The table holds calculated density, density of states near the Fermi level and volume per atom for 14 crystals of space group I4/mmm. The method was LAK, and the program was VASP.

<table>
<tr><th>crystal</th><th>density (g/cm³)</th><th>DOS within 0.2 eV of the Fermi level (states/eV per atom)</th><th>volume per atom (Å³)</th></tr>
<tr><td>TaNi3</td><td>11.756</td><td>0.39</td><td>12.61</td></tr>
<tr><td>Cr2Ga</td><td>7.548</td><td>0.74</td><td>12.74</td></tr>
<tr><td>NbNi3</td><td>8.737</td><td>0.43</td><td>12.78</td></tr>
<tr><td>WSi2</td><td>9.846</td><td>0.06</td><td>13.49</td></tr>
<tr><td>ZrFe2Si2</td><td>6.199</td><td>0.52</td><td>13.88</td></tr>
<tr><td>Cr2In</td><td>8.059</td><td>0.74</td><td>15.03</td></tr>
<tr><td>Pt2Si</td><td>14.595</td><td>0.24</td><td>15.86</td></tr>
<tr><td>KO2</td><td>2.458</td><td>1.58</td><td>16.01</td></tr>
<tr><td>TaNb2P3</td><td>7.645</td><td>0.79</td><td>16.64</td></tr>
<tr><td>In2TeO2</td><td>6.997</td><td>0.18</td><td>18.48</td></tr>
<tr><td>Pt2Sn</td><td>13.949</td><td>0.34</td><td>20.19</td></tr>
<tr><td>SrPd2As2</td><td>7.175</td><td>0.39</td><td>20.84</td></tr>
<tr><td>Hf2Ag</td><td>11.969</td><td>0.32</td><td>21.50</td></tr>
<tr><td>CaMg2</td><td>1.754</td><td>0.45</td><td>27.98</td></tr>
</table>

In this table, knowing the density does not tell us much about the volume per atom. Density is the mean atomic mass divided by the volume per atom. With the mass in u and the volume in Å³, multiply by 1.6605 to get g/cm³.